Computed maximum shift of a host atom and outward shift of the neighbours, point defects in crystals that contain tantalum

Calculated values of maximum shift of a host atom and outward shift of the neighbours follow for 9 point defects in crystals that contain tantalum. Method: PBE+D3(BJ). Program: GPAW 26.7.0.

```
crystal    crystal structure                                                defect  max. shift of a host atom (Å)  mean outward shift of neighbours (Å)
TaWSe2S2               P-6m2                           S vacancy, cell of 23 atoms                          0.036                                 −0.03
TaReMo2S8               Pmm2     Ta-on-Mo antisite (site 2 of 2), cell of 24 atoms                          0.033                                  0.03
TaWMo2S8               P-6m2             S vacancy (site 4 of 4), cell of 35 atoms                          0.032                                  0.03
TaMoSe2S2              P-6m2                   Ta-on-Mo antisite, cell of 24 atoms                          0.031                                  0.03
TaSnSe4                 P2/m  Se vacancy (next to 2 Sn and 1 Ta), cell of 23 atoms                          0.474                                  0.05
TaW3SeS7                P3m1       S-on-W antisite (site 1 of 3), cell of 36 atoms                          0.102                                  0.06
TaMo3Se8               P-6m2     Se-on-Mo antisite (site 2 of 2), cell of 36 atoms                          0.203                                  0.15
TaSeS                 P6_3mc                           S vacancy, cell of 23 atoms                          0.402                                  0.21
ZrTaS4                  P2/m   S vacancy (next to 1 Ta and 2 Zr), cell of 23 atoms                          0.413                                  0.30
```

At the top of the range in maximum shift of a host atom stands the Se vacancy in TaSnSe4, with 0.474 Å. At the bottom stands the Ta-on-Mo antisite in TaMoSe2S2, with 0.031 Å. The outward shift of the neighbours and the maximum shift of a host atom broadly rise together in this table. The S vacancy in TaWMo2S8 and the S vacancy in TaWSe2S2 are an exception. The outward shift of the neighbours of the S vacancy in TaWMo2S8, 0.03 Å, exceeds that of the S vacancy in TaWSe2S2, −0.03 Å, yet the maximum shift of a host atom of the S vacancy in TaWMo2S8 is smaller: 0.032 Å against 0.036 Å. Likewise for the Se-on-Mo antisite in TaMo3Se8 and the Se vacancy in TaSnSe4. The outward shift of the neighbours of the Se-on-Mo antisite in TaMo3Se8 is larger (0.15 Å against 0.05 Å), but its maximum shift of a host atom is smaller (0.203 Å against 0.474 Å). Mean maximum shift of a host atom: 0.075 Å for the 4 crystals that contain molybdenum, 0.285 Å for the rest.